Results on density of states near the Fermi level and maximum shift of a host atom for point defects in crystals that contain copper

Calculations with r2SCAN in VASP have now been completed for 12 point defects in crystals that contain copper, and the table presents the resulting density of states near the Fermi level and maximum shift of a host atom.

| crystal | crystal structure | defect | DOS within 0.4 eV of the Fermi level (states/eV per atom) | max. shift of a host atom (Å) |
|---|---|---|---|---|
| GaCuS2 | P4/mmm | S-on-Cu antisite, cell of 32 atoms | 0.31 | 0.32 |
| Cu | hcp | Cu vacancy, cell of 35 atoms | 0.29 | 0.03 |
| Ga2Cu | P4/mmm | Ga vacancy, cell of 23 atoms | 0.29 | 0.12 |
| AlCu | C2/m | Cu vacancy (site 2 of 3), cell of 29 atoms | 0.20 | 0.24 |
| Mg3CdCu8 | P-4m2 | Mg vacancy (next to 12 Cu and 4 Mg), cell of 23 atoms | 0.34 | 0.23 |
| Ca2Cu6P5 | I4/mmm | P vacancy (site 3 of 3), cell of 25 atoms | 0.21 | 0.13 |
| Al8CuPtW2 | P4/mmm | Pt-on-Al antisite, cell of 24 atoms | 0.32 | 0.18 |
| Cu3Au | Cu3Au type | H interstitial, cell of 33 atoms | 0.28 | 0.03 |
| Al3NiCuPt | P4mm | Ni-on-Cu antisite, cell of 24 atoms | 0.29 | 0.06 |
| Cu3Ag | Cu3Au type | H interstitial, cell of 33 atoms | 0.28 | 0.04 |
| TiNbAl5Cu | P4/mmm | Cu vacancy, cell of 31 atoms | 0.63 | 0.06 |
| MgCu2 | cubic Laves | Mg-on-Cu antisite, cell of 24 atoms | 0.37 | 0.08 |

Within this set of crystals, the maximum shift of a host atom gives no reliable indication of the density of states near the Fermi level.